# The change in volume per atom, distance to the site's neighbours and substitution energy of germanium-doped crystals

What follows is a table of 7 germanium-doped crystals with their change in volume per atom, distance to the site's neighbours and substitution energy, each value calculated with r2SCAN+D3(BJ) in the unnamed code.

```
crystal  crystal structure                      defect  change in volume (%)  mean distance to neighbours (Å)  substitution energy (eV)
AlInO3            P6_3/mmc  Ge-doped, cell of 30 atoms                   2.1                           1.9174                      5.73
GaB5As6                 Cm  Ge-doped, cell of 36 atoms                  −0.3                           2.0798                      0.72
ZnS                 P6_3mc  Ge-doped, cell of 48 atoms                   0.7                           2.4322                      4.63
ZrZnN2                P3m1  Ge-doped, cell of 36 atoms                   3.1                           2.5257                      4.23
WS2               P6_3/mmc  Ge-doped, cell of 24 atoms                  −0.5                           2.6069                      3.98
TiNbAl6               C2/m  Ge-doped, cell of 24 atoms                  −0.4                           2.8075                      0.13
Nb3In                Pm-3n  Ge-doped, cell of 32 atoms                  −1.0                           2.8579                     −1.16
```

Of all the crystals in the table, Ge-doped Nb3In has the largest distance to the site's neighbours, at 2.8579 Å, while Ge-doped AlInO3 has the smallest, at 1.9174 Å. The substitution energy tends to move opposite to the distance to the site's neighbours, in the sense that crystals whose distance to the site's neighbours is larger mostly have a lower substitution energy. An example that does not follow the pattern is Ge-doped ZrZnN2, whose distance to the site's neighbours of 2.5257 Å exceeds the 2.0798 Å of Ge-doped GaB5As6, while the substitution energy of Ge-doped ZrZnN2 (4.23 eV) is higher than that of Ge-doped GaB5As6 (0.72 eV). These are neutral defects, and their energies assume the atoms are exchanged with the pure elements.